Calculated values of the longitudinal speed of sound, Young's modulus, Debye temperature and mean nearest-neighbour distance are given below for 9 crystals of four elements. They were obtained with Stillinger-Weber, using LAMMPS.

| crystal | structure | longitudinal speed of sound (km/s) | Young's modulus (GPa) | elastic Debye temperature (K) | mean nearest-neighbour distance (Å) |
|---|---|---|---|---|---|
| Zn5Cd2HgS8 | Pm | 5.12 | 88.1 | 314 | 2.375 |
| Zn4Te2SeS | Amm2 | 4.91 | 87.0 | 286 | 2.471 |
| CdHgSeS | I-4m2 | 3.79 | 72.7 | 229 | 2.561 |
| ZnCd2HgSe4 | Pm | 3.84 | 71.1 | 233 | 2.542 |
| ZnCd3Te3Se | R3m | 3.65 | 57.6 | 207 | 2.622 |
| Zn3HgTe3Se | Cm | 3.66 | 57.0 | 202 | 2.580 |
| CdHgTeSe | I-4m2 | 3.24 | 52.5 | 179 | 2.683 |
| Cd6TeSe3S2 | P2 | 3.77 | 51.4 | 204 | 2.676 |
| Zn2CdHg2Te5 | Cm | 3.23 | 47.3 | 171 | 2.705 |

The longitudinal speed of sound and the mean nearest-neighbour distance are broadly related in the opposite sense, a higher longitudinal speed of sound usually going with a smaller mean nearest-neighbour distance. Comparison of Cd6TeSe3S2 with ZnCd3Te3Se shows a departure from this pattern. The longitudinal speed of sound of Cd6TeSe3S2 is higher (3.77 km/s compared with 3.65 km/s), whereas its mean nearest-neighbour distance is larger (2.676 Å compared with 2.622 Å). The mean nearest-neighbour distance ranges from 2.375 Å for Zn5Cd2HgS8 to 2.705 Å for Zn2CdHg2Te5.